## Results for point defects in crystals that contain selenium: change in volume per atom, distance to the site's neighbours and maximum gap near the Fermi level

Below are the change in volume per atom, distance to the site's neighbours and maximum gap near the Fermi level of 10 point defects in crystals that contain selenium. All values were calculated at the r2SCAN+D3(BJ)-ATM level with the unnamed code.

| crystal | crystal structure | defect | change in volume (%) | mean distance to neighbours (Å) | max. gap near the Fermi level (eV) |
|---|---|---|---|---|---|
| WMo3SeS7 | P3m1 | Cl-doped, cell of 48 atoms | −0.1 | 2.5220 | 0.745 |
| Al4Se3S | P3m1 | Ge-doped, cell of 32 atoms | −0.3 | 2.4997 | 1.163 |
| Bi2Se3 | R-3m | Te-doped, cell of 35 atoms | 0.9 | 3.1724 | 0.716 |
| Zr3Se4S2 | R3 | Sb-doped, cell of 36 atoms | 0.2 | 2.8985 | 0.383 |
| Ga2TeSe | R3m | 25% As, −0.5% biaxial strain in the (0001) plane | −3.3 | 2.4365 | 0.523 |
| In5AgSe4S4 | P-42m | Al-doped, cell of 28 atoms | −1.7 | 2.3510 | 0.677 |
| Zn5Cd2Se2S5 | R3m | Cl-doped, cell of 42 atoms | 1.2 | 2.6505 | 1.618 |
| AlAgSeS | R3m | Sb-doped, +3% biaxial strain in the (0001) plane, cell of 28 atoms | 1.1 | 2.6913 | 0.309 |
| Mo3Se4 | R-3 | 12.5% Te | 1.6 | 2.7371 | 1.007 |
| Cd3SeS2 | Cm | As-doped, cell of 36 atoms | −0.2 | 2.5849 | 1.053 |

- Crystals with a larger distance to the site's neighbours tend to have a larger change in volume per atom as well, although the trend is not strict.
- An exception is Sb-doped Zr3Se4S2: its distance to the site's neighbours (2.8985 Å) is larger than that of Cl-doped Zn5Cd2Se2S5 (2.6505 Å), yet its change in volume per atom (0.2 %) is smaller than that of Cl-doped Zn5Cd2Se2S5 (1.2 %).
- A comparison of Te-doped Bi2Se3 with Mo3Se4 with 12.5% Te also runs against the trend. With 3.1724 Å against 2.7371 Å, Te-doped Bi2Se3 has the larger distance to the site's neighbours, but its change in volume per atom of 0.9 % is smaller than that of Mo3Se4 with 12.5% Te, which is 1.6 %.